### Calculated volume per atom and transverse speed of sound of crystals of three elements

We calculate the volume per atom and transverse speed of sound of 11 crystals of three elements with SevenNet-0, using SevenNet 0.13.0, and collect the results in the table below.

| crystal | structure | volume per atom (Å³) | transverse speed of sound (km/s) |
|---|---|---|---|
| Nb5MoN6 | Cmmm | 10.98 | 3.301 |
| HfTa2Si6 | C222 | 15.10 | 2.662 |
| YAl4N5 | R-3m | 9.75 | 4.218 |
| LuSc7Te | P-6 | 24.98 | 1.732 |
| LaAl3Hg | I4mm | 22.15 | 1.421 |
| FeCoB2 | Amm2 | 7.86 | 3.591 |
| TiNb2C3 | P-3m1 | 11.04 | 4.407 |
| ZrCoP | half-Heusler | 15.67 | 2.595 |
| Co3Ir5Mo8 | Fmm2 | 14.33 | 1.772 |
| In4As3P | P3m1 | 28.68 | 1.887 |
| Ga3CoCu | P3m1 | 14.47 | 1.864 |

The table shows a tendency for the transverse speed of sound to decrease as the volume per atom increases. A comparison of ZrCoP and Co3Ir5Mo8 runs against this tendency. ZrCoP has the larger volume per atom of the two (15.67 Å³ against 14.33 Å³), while its transverse speed of sound (2.595 km/s) is higher than that of Co3Ir5Mo8 (1.772 km/s).